This memo reports the degree of spin polarisation near the Fermi level, density of states near the Fermi level and net spin moment per atom of 12 crystals of four elements. All values were calculated with PBEsol using Quantum ESPRESSO.

```
crystal      structure  degree of spin polarisation (%)  DOS within 0.2 eV of the Fermi level (states/eV per atom)  net moment per atom (μB)
La2TiCoO6        Fm-3m                               98                                                        0.2                      0.10
Mn2FeNi4Pt        Pmm2                               17                                                        1.2                      1.30
Ta2CrCN2          Imm2                                2                                                        0.4                      0.23
FeWMoB2           Cmmm                               35                                                        0.5                      0.35
MnFePdPt          Cmmm                               45                                                        1.0                      1.81
Al4CoNi2Ru        Pmmm                                4                                                        0.4                      0.02
FeCo3Ni3Pd       P-4m2                               72                                                        1.1                      1.23
MnFe2Ni2Pt3       Cmmm                               36                                                        0.9                      1.45
Ca2CdNiO6       P4/mmm                               64                                                        0.7                      0.17
Fe2Co3Ni2Pt       Pmmm                               54                                                        0.8                      1.49
BaCaCr2O6       P4/mmm                               85                                                        0.7                      0.39
BaCoNiAs2        I-4m2                               16                                                        0.9                      0.19
```

- As a rule, though not without exceptions, the crystals with the higher density of states near the Fermi level are also those with the larger net spin moment per atom.
- This does not hold for FeCo3Ni3Pd and Fe2Co3Ni2Pt. The density of states near the Fermi level is 1.1 states/eV per atom for FeCo3Ni3Pd and 0.8 states/eV per atom for Fe2Co3Ni2Pt, whereas the net spin moment per atom is 1.23 μB for FeCo3Ni3Pd and 1.49 μB for Fe2Co3Ni2Pt, so that the net spin moment per atom of FeCo3Ni3Pd is smaller.
- For the 4 crystals in the table that contain platinum, the mean net spin moment per atom amounts to 1.51 μB. The remaining crystals average 0.34 μB.
- The net spin moment per atom ranges from 0.02 μB for Al4CoNi2Ru to 1.81 μB for MnFePdPt.